A table of lattice parameter c, volume per atom and band gap for crystals of space group Pca2_1

Calculations with PBEsol, carried out in VASP, give the lattice parameter c, volume per atom and band gap of the 18 crystals of space group Pca2_1 listed below.

<table>
<tr><th>crystal</th><th>c (Å)</th><th>volume per atom (Å³)</th><th>band gap (eV)</th></tr>
<tr><td>GaAlN2</td><td>5.09</td><td>10.9</td><td>2.989</td></tr>
<tr><td>LiSiNO</td><td>4.75</td><td>9.8</td><td>5.366</td></tr>
<tr><td>CdHgS2</td><td>6.76</td><td>25.2</td><td>0.256</td></tr>
<tr><td>SnPbO3</td><td>5.36</td><td>14.8</td><td>2.111</td></tr>
<tr><td>WMoC</td><td>5.18</td><td>12.3</td><td>0.000</td></tr>
<tr><td>ZrSe2</td><td>6.38</td><td>22.5</td><td>0.465</td></tr>
<tr><td>CuSnO3</td><td>5.25</td><td>10.8</td><td>0.000</td></tr>
<tr><td>PdTeSe</td><td>6.37</td><td>21.4</td><td>0.000</td></tr>
<tr><td>NaGeNO</td><td>5.04</td><td>13.0</td><td>3.037</td></tr>
<tr><td>BeSiN2</td><td>4.68</td><td>8.5</td><td>4.366</td></tr>
<tr><td>ZrHfO4</td><td>5.05</td><td>11.1</td><td>4.006</td></tr>
<tr><td>ZrO2</td><td>5.07</td><td>11.2</td><td>3.861</td></tr>
<tr><td>MgSnO3</td><td>5.36</td><td>11.0</td><td>1.717</td></tr>
<tr><td>PdPtS4</td><td>5.86</td><td>16.5</td><td>0.000</td></tr>
<tr><td>LiGeNO</td><td>4.99</td><td>10.9</td><td>3.433</td></tr>
<tr><td>CdSnO3</td><td>5.50</td><td>12.4</td><td>0.000</td></tr>
<tr><td>PdPtTe4</td><td>6.57</td><td>23.7</td><td>0.000</td></tr>
<tr><td>ZrS2</td><td>6.08</td><td>19.4</td><td>0.825</td></tr>
</table>

- A tendency can be seen for the band gap to be smaller in crystals whose lattice parameter c is larger.
- An exception to the tendency is found in ZrS2 and WMoC, where the lattice parameter c is larger for ZrS2 (6.08 Å versus 5.18 Å) while the band gap of ZrS2 is larger (0.825 eV versus 0.000 eV).
- A mean band gap of 3.838 eV is found for the 5 crystals that contain nitrogen, compared with 1.019 eV for the others.
- Each step of the series ZrO2 3.861 eV, ZrS2 0.825 eV, ZrSe2 0.465 eV, in which one element is exchanged for the next heavier member of its group, brings a drop in band gap.